## Calculated maximum gap near the Fermi level and defect formation energy of point defects in crystals that contain bromine

This section reports the maximum gap near the Fermi level and defect formation energy of 7 point defects in crystals that contain bromine. The values were calculated with GPAW 26.7.0, using PBE.

\begin{tabular}{lrrrr}
\hline
crystal & crystal structure & defect & max. gap near the Fermi level (eV) & defect formation energy (eV) \\
\hline
Bi4BrCl3O4 & Amm2 & Br interstitial, cell of 25 atoms & 0.257 & 1.98 \\
Cu6As2P3Br3 & R3 & Br-on-As antisite (site 2 of 2), cell of 28 atoms & 0.603 & 0.59 \\
CsKPdBr4 & Pmmm & Pd vacancy, cell of 27 atoms & 1.730 & 2.57 \\
LiBr & I4/mmm & Li-on-Br antisite, +2\% biaxial strain in the (001) plane, cell of 32 atoms & 3.016 & 7.84 \\
BeBr2 & P3\_121 & Br vacancy, cell of 26 atoms & 3.682 & 2.58 \\
Cs4I3Br & Im-3m & I-on-Br antisite, cell of 32 atoms & 3.773 & 0.32 \\
NaBr & R-3m & Na vacancy, +1.5\% biaxial strain in the (111) plane, cell of 31 atoms & 4.080 & 0.97 \\
\hline
\end{tabular}

- The smallest maximum gap near the Fermi level was calculated for the Br interstitial in Bi4BrCl3O4, 0.257 eV, whereas the Na vacancy in NaBr reaches the largest maximum gap near the Fermi level in the set, 4.080 eV.
- For the crystals listed here, the defect formation energy and the maximum gap near the Fermi level appear to be unrelated.
- For the Pd vacancy in CsKPdBr4 and the Br vacancy in BeBr2, the defect formation energies agree closely (2.57 eV and 2.58 eV), while the maximum gap near the Fermi level is 1.730 eV for the first and 3.682 eV for the second.

Neutral defects are considered, with energies referred to the pure elements as the source and sink of atoms.